### Results for crystals of four elements: density, band gap and volume per atom

The table lists the density, band gap and volume per atom of 10 crystals of four elements, calculated with r2SCAN in VASP.

```
crystal              density (g/cm³)  band gap (eV)  volume per atom (Å³)
CsAlSiO4 (P6_3)                  3.7           5.41                 16.24
CsCSN (Pbcm)                     2.9           4.54                 26.90
ScAl3Ga2N6 (Cm)                  4.3           3.59                 11.36
BaGaGeH (P3m1)                   5.5           0.55                 21.27
SrBiAsS6 (P312)                  4.0           0.24                 25.90
Ni5Ru3Si2Ge2 (P3m1)              9.2           0.00                 12.01
HfTi2WC4 (C2/m)                  9.8           0.00                 10.69
LiLaCdSb2 (Pmmm)                 6.3           0.00                 26.33
AlCo2SiGe (P3m1)                 6.5           0.00                 12.58
ZrHfTiN3 (I4mm)                  8.9           0.00                 11.17
```

Crystals with a larger band gap mostly have a lower density. CsAlSiO4 departs from the tendency relative to CsCSN: a larger band gap (5.41 eV against 4.54 eV) with a higher density (3.7 g/cm³ against 2.9 g/cm³). The density ranges from 2.9 g/cm³ for CsCSN to 9.8 g/cm³ for HfTi2WC4.